Here 10 sulfur vacancies are compared by their maximum shift of a host atom, defect formation energy and outward shift of the neighbours, each value calculated with SevenNet-l3i5 as implemented in SevenNet 0.13.0.

```
crystal     crystal structure                                                                 defect  max. shift of a host atom (Å)  defect formation energy (eV)  mean outward shift of neighbours (Å)
Zn5CdS6                  P3m1                              S vacancy (site 4 of 6), cell of 35 atoms                            0.9                           3.8                                 -0.03
Zn3Be2SeS4                R3m                              S vacancy (site 4 of 4), cell of 39 atoms                            0.5                           3.7                                 -0.26
Nb4VS8               P6_3/mmc                              S vacancy (4-fold site), cell of 25 atoms                            0.2                           3.0                                  0.10
GaCuSeS                    Cc  S vacancy, +0.75% biaxial strain in the (001) plane, cell of 31 atoms                            0.7                           2.5                                  0.04
ZnS                    P6_3mc                              S vacancy (site 2 of 3), cell of 35 atoms                            0.6                           2.3                                 -0.27
BeCdSeS                  Pmm2                                            S vacancy, cell of 31 atoms                            0.7                           2.2                                  0.67
LiAuS                    Fddd                                            S vacancy, cell of 23 atoms                            0.5                           2.1                                  0.00
Pb5Se2S3                 R-3m                              S vacancy (site 1 of 2), cell of 29 atoms                            0.1                           1.7                                  0.10
Pb5SeS4                  R-3m                              S vacancy (site 2 of 2), cell of 29 atoms                            0.1                           1.7                                  0.08
PbS                 rock salt                                            S vacancy, cell of 31 atoms                            0.1                           0.8                                  0.10
```

- Among the crystals, 3 contain lead. Their mean maximum shift of a host atom is 0.1 Å, while that of the others is 0.6 Å.
- As a rule, though not without exceptions, a larger maximum shift of a host atom goes together with a higher defect formation energy in this table.
- Against the tendency, the S vacancy in BeCdSeS combines a larger maximum shift of a host atom than the S vacancy in Zn3Be2SeS4 (0.7 Å against 0.5 Å) with a defect formation energy that is lower (2.2 eV against 3.7 eV).
- The S vacancy in ZnS and the S vacancy in Nb4VS8 do not follow the tendency either. Here the S vacancy in ZnS has the larger maximum shift of a host atom, at 0.6 Å against 0.2 Å for the S vacancy in Nb4VS8, while its defect formation energy is lower, with 2.3 eV against 3.0 eV.

For these neutral defects, the energies correspond to exchanging atoms with the pure elements.